# Poisson's ratio and bulk modulus for a set of crystals of space group I4/mmm

Calculations with EAM in LAMMPS 22 Jul 2025 gave the Poisson's ratio and bulk modulus of the 10 crystals of space group I4/mmm in this table. The mean atomic mass follows directly from the formula and is not a calculated value.

| crystal | Poisson's ratio | mean atomic mass (u) | bulk modulus (GPa) |
|---|---|---|---|
| Pd3Pt5 | 0.39 | 162 | 278.4 |
| WMo8 | 0.30 | 106 | 274.5 |
| Fe4Pt | 0.32 | 84 | 210.4 |
| Ni | 0.29 | 59 | 179.6 |
| Fe2CoPt | 0.39 | 91 | 175.8 |
| Fe2NiPt | 0.38 | 91 | 173.4 |
| Fe3Pd2 | 0.37 | 76 | 172.5 |
| Fe4Co3Ni | 0.34 | 57 | 172.4 |
| Fe2CoPd | 0.37 | 69 | 158.2 |
| Fe2CoNi | 0.35 | 57 | 140.0 |

Crystals with a higher bulk modulus mostly have a higher mean atomic mass. An exception: Ni has a higher bulk modulus than Fe2NiPt (179.6 GPa against 173.4 GPa), and still its mean atomic mass of 59 u is lower than that of Fe2NiPt, 91 u. For the 7 crystals that contain iron, the mean bulk modulus is 171.8 GPa. For the rest it is 244.2 GPa. Compare Pd3Pt5 (bulk modulus 278.4 GPa, mean atomic mass 162 u) with WMo8 (bulk modulus 274.5 GPa, mean atomic mass 106 u): close in bulk modulus, clearly apart in mean atomic mass. At 278.4 GPa, the bulk modulus of Pd3Pt5 is the highest. At 140.0 GPa, that of Fe2CoNi is the lowest.